Crystals that contain scandium: minimum optical phonon frequency, bulk modulus and Young's modulus

The table holds calculated minimum optical phonon frequency, bulk modulus and Young's modulus for 9 crystals that contain scandium. All runs used PBEsol in VASP 6.6.1.

| crystal | structure | min. optical phonon at Γ (cm⁻¹) | bulk modulus (GPa) | Young's modulus (GPa) |
|---|---|---|---|---|
| ScAl2GaN4 | P4mm | 149.1 | 230 | 411.07 |
| ScCu2Si2 | I4/mmm | 139.7 | 134 | 184.44 |
| YScAl2N4 | R-3m | 110.2 | 214 | 320.70 |
| ScInN2 | Cm | 96.2 | 135 | 111.35 |
| Sc3Al2InN6 | P3m1 | 92.8 | 218 | 354.27 |
| Sc2TiBiO6 | R3 | 88.1 | 152 | 153.08 |
| Mg2Sc6O | Fm-3m | 61.0 | 66 | 106.12 |
| Rb2ScInSe4 | I-42m | 60.6 | 23 | 31.48 |
| Y2ScAlN4 | P2/m | 49.1 | 189 | 292.16 |

On the whole, the bulk modulus follows the Young's modulus: a higher Young's modulus mostly comes with a higher bulk modulus. I note an exception in ScCu2Si2 and ScInN2. The Young's modulus is 184.44 GPa for ScCu2Si2 and 111.35 GPa for ScInN2, and the bulk modulus is 134 GPa and 135 GPa, so the bulk modulus of ScCu2Si2 is lower.